Set: 7 crystals that contain oxygen. Quantities: band gap, density and minimum optical phonon frequency. Source: optB88-vdW calculations in VASP 6.6.1.

```
crystal            band gap (eV)  density (g/cm³)  min. optical phonon at Γ (cm⁻¹)
ZrO2 (P4_2/nmc)             4.02             5.97                               97
GaAgO2 (R-3m)               0.65             7.06                               81
Ba2SnO4 (I4/mmm)            2.61             6.51                               89
Cu2O (Pn-3m)                0.58             5.99                               75
LaAgO2 (R-3m)               2.94             5.93                               82
MgO2 (Pa-3)                 3.78             3.26                              223
AlCuO2 (P6_3/mmc)           1.96             5.01                               74
```

In most cases, where the minimum optical phonon frequency is higher, the band gap is larger. The trend fails for GaAgO2 against AlCuO2. Minimum optical phonon frequency: 81 cm⁻¹ and 74 cm⁻¹. Band gap: 0.65 eV and 1.96 eV. The band gap of GaAgO2 is smaller despite the higher minimum optical phonon frequency. Cu2O and AlCuO2 have nearly the same minimum optical phonon frequency, 75 cm⁻¹ and 74 cm⁻¹. Their band gap differs clearly: 0.58 eV against 1.96 eV.